Below are the band gap and volume per atom of 6 crystals that contain fluorine. All values come from PBE calculations run in CP2K 2026.2.

| crystal | band gap (eV) | volume per atom (Å³) |
|---|---|---|
| CaHf2ZnO4F4 (Cm) | 4.0 | 12.0 |
| CaHF (half-Heusler) | 4.7 | 13.7 |
| La2AsClF2 (P4mm) | 0.2 | 20.9 |
| KLuF4 (R-3m) | 6.5 | 16.1 |
| KZnF3 (cubic perovskite) | 3.7 | 14.2 |
| SbF3 (Fm-3m) | 3.2 | 11.7 |

No consistent trend links the volume per atom to the band gap across these crystals. The band gap ranges from 0.2 eV for La2AsClF2 to 6.5 eV for KLuF4.